The table reports maximum atomic spin moment, density of states near the Fermi level and substitution energy for 7 manganese-doped crystals. These values were not measured but calculated, with r2SCAN in VASP.

```
crystal,crystal structure,defect,max. spin moment of an atom (μB),DOS within 0.4 eV of the Fermi level (states/eV per atom),substitution energy (eV)
TiTaC2,P4/mmm,"Mn-doped, cell of 32 atoms",3.19,0.314,3.116
In2Pt,antifluorite,"Mn-doped, cell of 24 atoms",3.73,0.391,2.183
TiAg,P4/nmm,"Mn-doped, cell of 32 atoms",3.78,0.535,0.558
TiPt3,Cu3Au type,"Mn-doped, cell of 32 atoms",3.56,0.565,0.316
Mg6GaCu,Amm2,"Mn-doped, cell of 32 atoms",3.97,0.329,0.106
CuAsS,Pnma,"Mn-doped, cell of 24 atoms",4.24,0.131,-0.206
NbMoN2,P-6m2,"Mn-doped, cell of 36 atoms",4.12,0.363,-1.785
```

The highest substitution energy in the table is found for Mn-doped TiTaC2 (3.116 eV), and the lowest substitution energy for Mn-doped NbMoN2 (-1.785 eV). Crystals with a higher substitution energy tend to have a smaller maximum atomic spin moment. Counter to the trend, Mn-doped In2Pt shows a maximum atomic spin moment of 3.73 μB, which is larger than the 3.56 μB found for Mn-doped TiPt3, even though Mn-doped In2Pt has the higher substitution energy (2.183 eV against 0.316 eV).

Only neutral defects are considered, with energies referred to the pure elements as the source and sink of atoms.